## Volume per atom and formation energy for a set of crystals that contain hafnium

Calculated with PBEsol in VASP 6.6.1, the volume per atom and formation energy of 21 crystals that contain hafnium are summarized in the following table. Only the mean atomic mass is derived from the formula, not from the calculations. Calculations of this kind do not show whether all of these crystals can be made, and some of them exist only on paper.

```
crystal,volume per atom (Å³),mean atomic mass (u),formation energy (eV/atom)
CsLuHf2O6 (Pmm2),14.7,76.1,-3.281
Hf2TiNbO8 (P-4m2),10.4,52.1,-3.187
Hf3GeO8 (Immm),11.6,61.3,-3.120
ZrHfTiGeO8 (I-4),10.4,43.2,-3.056
CaHfTiPbO6 (Pm),13.0,57.0,-2.919
HfMoO4 (P2_1/c),11.8,56.4,-2.701
HfMoO4 (Pc),10.8,56.4,-2.697
HfWSiGeO8 (Imm2),10.2,49.3,-2.442
HfNbSn2O6 (P4/mmm),13.4,60.5,-2.259
HfSiGePbO8 (Imm2),10.9,51.2,-2.152
Zr3HfTi2N6 (Cm),11.0,52.7,-1.924
HfRuSnPbO6 (F-43m),12.8,70.1,-1.804
HfTiNbN3 (Cmmm),10.5,60.2,-1.707
HfTiMoN3 (I4mm),10.3,60.7,-1.425
Zr2HfS6 (I4/mmm),19.6,61.5,-1.326
ZrHfS4 (P4/mmm),19.5,66.3,-1.319
ZrHfSiGeS2 (P-4m2),16.7,72.4,-1.259
HfSi (Pnma),16.7,103.3,-0.903
HfAlNi (P-62m),15.2,88.1,-0.660
Hf3VAlSi3 (Pm),16.2,87.2,-0.645
MgHfInC (P-6m2),17.6,82.4,-0.321
```

Among the crystals listed, the largest volume per atom is found for Zr2HfS6, at 19.6 Å³, while HfWSiGeO8 has the smallest, at 10.2 Å³. Crystals with a larger volume per atom tend to have a higher mean atomic mass as well.

For Zr3HfTi2N6 and HfTiMoN3, the trend does not hold: the volume per atom is 11.0 Å³ for Zr3HfTi2N6 and 10.3 Å³ for HfTiMoN3, whereas the mean atomic mass is 52.7 u and 60.7 u, respectively, so the mean atomic mass of Zr3HfTi2N6 is lower. For the 3 entries that contain sulfur, the mean volume per atom is 18.6 Å³, against 12.6 Å³ for the others.